# Band gap, ionisation energy and electron affinity of films with (11-20) faces

This table holds band gap, ionisation energy and electron affinity for 6 films with (11-20) faces, all calculated in GPAW at the RPBE level. Structures were relaxed beforehand with PBE.

| crystal | crystal structure | film | band gap (eV) | ionisation energy (eV) | electron affinity (eV) |
|---|---|---|---|---|---|
| AlIn2AsP2(11-20) | P3m1 | 4.2 Å | 2.1 | 5.3 | 3.28 |
| Ge(11-20) | P6_3/mmc | 4.1 Å, H-capped | 2.8 | 5.2 | 2.39 |
| MgCd2Te3(11-20) | P3m1 | 4.7 Å | 2.5 | 5.5 | 3.02 |
| Li2ClF(11-20) | P3m1 | 10.7 Å | 5.7 | 7.2 | 1.59 |
| TiSiC2(11-20) | P3m1 | 9.7 Å | 0.9 | 4.1 | 3.12 |
| RbAsF6(11-20) | R-3 | 3.9 Å | 5.4 | 9.0 | 3.60 |

The table shows a tendency for band gap to follow ionisation energy. Crystals with a higher ionisation energy mostly have a larger band gap. Compare AlIn2AsP2(11-20) and Ge(11-20): ionisation energy is 5.3 eV and 5.2 eV, band gap is 2.1 eV and 2.8 eV. So AlIn2AsP2(11-20) has the higher ionisation energy but the smaller band gap.